For 9 crystals that contain ruthenium, shear modulus, density, Poisson's ratio and Debye temperature were calculated with PET-MAD-S 1.6+D3(BJ) in UPET and are tabulated below.

```
crystal	structure	shear modulus (GPa)	density (g/cm³)	Poisson's ratio	elastic Debye temperature (K)
RuP2	Pnnm	129	6.3	0.163	610.87
RuAsP	Pmn2_1	124	7.4	0.179	538.50
Al4RuOs	C2/m	129	8.1	0.197	548.49
RuAs2	Pnnm	118	8.3	0.183	483.80
GaRu2P	P2_1	78	9.2	0.297	403.65
Ru2SiGe	P2_1	73	9.3	0.300	389.91
TaRuP	half-Heusler	80	10.5	0.342	362.95
TaRuAs	half-Heusler	71	11.5	0.341	322.31
TaRuBi	half-Heusler	57	13.6	0.364	252.26
```

With 13.6 g/cm³, TaRuBi tops the table in density. At the bottom is RuP2, with 6.3 g/cm³. Crystals whose density is higher tend to have a lower Debye temperature. This does not hold for Al4RuOs and RuAsP. Although Al4RuOs has the higher density (8.1 g/cm³ against 7.4 g/cm³), its Debye temperature of 548.49 K is higher than the 538.50 K of RuAsP. For the 3 entries that contain tantalum, the mean density comes to 11.9 g/cm³, compared with 8.1 g/cm³ for the rest.